Calculated transverse speed of sound, Young's modulus and mean nearest-neighbour distance of crystals that contain gold

Below are the transverse speed of sound, Young's modulus and mean nearest-neighbour distance of 16 crystals that contain gold. All values come from calculations with PBEsol in the unnamed plane-wave code.

```
crystal     structure  transverse speed of sound (km/s)  Young's modulus (GPa)  mean nearest-neighbour distance (Å)
RbAuI2Br          P-1                              0.90                  11.96                                 2.77
AgAu3O2          R-3m                              0.94                  29.74                                 2.07
InAu2Pd         I-4m2                              1.36                  78.21                                 2.89
CdAu2SnTe4      I-42m                              1.39                  38.48                                 2.73
AuSi        NiAs type                              1.41                  60.03                                 2.62
AgAuSn2         P-3m1                              1.48                  59.94                                 2.80
InAuTe2         I-42d                              1.49                  43.23                                 2.74
Ga2Au       CdI2 type                              1.57                  71.71                                 2.67
AuPt             R-3m                              1.62                 149.28                                 2.81
GaAuSnS4          I-4                              1.71                  40.91                                 2.34
CaCuAuSn2        P2/m                              1.71                  63.12                                 2.74
InNiAuSn         P3m1                              1.84                  96.90                                 2.61
LaAuSb2        P4/nmm                              1.89                  88.74                                 3.01
ScAuO2           R-3m                              2.29                 120.44                                 2.05
ScAuC          P6_3mc                              2.33                 140.02                                 2.33
Ni7Au           Fm-3m                              2.88                 243.30                                 2.52
```

Where the transverse speed of sound is higher, the Young's modulus is usually higher too. Compare GaAuSnS4 and InAu2Pd. Although the transverse speed of sound of GaAuSnS4 is higher (1.71 km/s against 1.36 km/s), its Young's modulus (40.91 GPa) is lower than the 78.21 GPa of InAu2Pd. The highest Young's modulus in the table belongs to Ni7Au (243.30 GPa), the lowest to RbAuI2Br (11.96 GPa).

Some of these crystals exist only on paper, and calculations like these do not tell whether all of them can be made.